**Table of net spin moment per atom, formation energy and volume per atom: crystals of space group Fdd2**

This table covers 7 crystals of space group Fdd2. Their net spin moment per atom, formation energy and volume per atom come from PBE+U calculations run in VASP. No calculation enters the mean atomic mass, which the formula alone fixes.

<table>
<tr><th>crystal</th><th>net moment per atom (μB)</th><th>mean atomic mass (u)</th><th>formation energy (eV/atom)</th><th>volume per atom (Å³)</th></tr>
<tr><td>Gd2Al2Ga</td><td>3.1</td><td>87.6</td><td>-0.47</td><td>22.9</td></tr>
<tr><td>K2MnC2O6</td><td>0.0</td><td>23.0</td><td>-2.09</td><td>16.4</td></tr>
<tr><td>CaVOF4</td><td>0.1</td><td>26.1</td><td>-3.41</td><td>15.4</td></tr>
<tr><td>BaVOF4</td><td>0.1</td><td>40.0</td><td>-3.48</td><td>15.1</td></tr>
<tr><td>MnAg2Si2O6</td><td>0.5</td><td>38.4</td><td>-2.20</td><td>14.5</td></tr>
<tr><td>SrVOF4</td><td>0.1</td><td>32.9</td><td>-3.44</td><td>13.9</td></tr>
<tr><td>Co2Te2O9</td><td>0.2</td><td>39.8</td><td>-1.07</td><td>11.8</td></tr>
</table>

At 3.1 μB, the net spin moment per atom of Gd2Al2Ga is the largest in the set, and at 0.0 μB, that of K2MnC2O6 is the smallest. The net spin moment per atom and the mean atomic mass mostly rise together across the table. MnAg2Si2O6 and BaVOF4 run against this tendency: MnAg2Si2O6 has the larger net spin moment per atom (0.5 μB against 0.1 μB), yet its mean atomic mass is lower, 38.4 u against 40.0 u.